**Lattice parameter c and maximum zone-centre phonon frequency without LO shift of crystals with the hcp structure**

For 9 crystals with the hcp structure we calculated the lattice parameter c and maximum zone-centre phonon frequency without LO shift with PET-OMAD-S, using UPET. The results are collected in the table below.

```
crystal  c (Å)  max. phonon at Γ, no LO shift (cm⁻¹)
Sr       6.854                                 97.33
Y        5.582                                122.02
Ta       4.908                                223.58
Pt       4.722                                180.47
Ag       4.720                                171.47
Al       4.713                                304.83
Ti       4.585                                227.71
Re       4.442                                146.87
Be       3.551                                701.32
```

The maximum zone-centre phonon frequency without LO shift broadly decreases as the lattice parameter c increases across the table. This tendency is not without exceptions. Ta has a larger lattice parameter c than Re (4.908 Å against 4.442 Å), yet its maximum zone-centre phonon frequency without LO shift is higher (223.58 cm⁻¹ against 146.87 cm⁻¹). Of the crystals considered, Be has the highest maximum zone-centre phonon frequency without LO shift, at 701.32 cm⁻¹, whereas Sr, at 97.33 cm⁻¹, has the lowest.